Below are the outward shift of the neighbours and maximum gap near the Fermi level of 9 point defects in crystals that contain zirconium. We calculated them with PBE+D3(BJ), using VASP.

```
crystal     crystal structure                                                                          defect  mean outward shift of neighbours (Å)  max. gap near the Fermi level (eV)
ZrSnSe4                 P-3m1                                      Se vacancy (site 1 of 4), cell of 35 atoms                                  0.06                                 0.2
ZrSn3Se5S3                 Pm                             S vacancy (next to 1 Sn and 2 Zr), cell of 23 atoms                                 -0.16                                 0.2
ZrSe2               CdI2 type  Se-on-Zr antisite, +0.75% biaxial strain in the (0001) plane, cell of 27 atoms                                 -0.05                                 0.3
ZrSnS4                   P3m1                                       S vacancy (site 1 of 4), cell of 23 atoms                                  0.01                                 0.5
Zr2Hf2Se7S                 Pm                               S-on-Hf antisite (next to 6 Se), cell of 24 atoms                                 -0.06                                 0.5
Zr2Hf3S10               P-3m1                                      Hf vacancy (site 2 of 2), cell of 44 atoms                                 -0.25                                 0.6
ZrHfN2Cl2                 R3m                             N vacancy (next to 1 Hf and 3 Zr), cell of 23 atoms                                  0.02                                 1.0
ZrHf2Se2S4               C2/m                                                    Se vacancy, cell of 26 atoms                                  0.29                                 1.0
ZrNCl                    R-3m                                                    Cl vacancy, cell of 23 atoms                                 -0.01                                 1.9
```

The outward shift of the neighbours says little about the maximum gap near the Fermi level here. The two do not follow each other in any clear way. The largest outward shift of the neighbours belongs to the Se vacancy in ZrHf2Se2S4, with 0.29 Å. The smallest outward shift of the neighbours belongs to the Hf vacancy in Zr2Hf3S10, with -0.25 Å.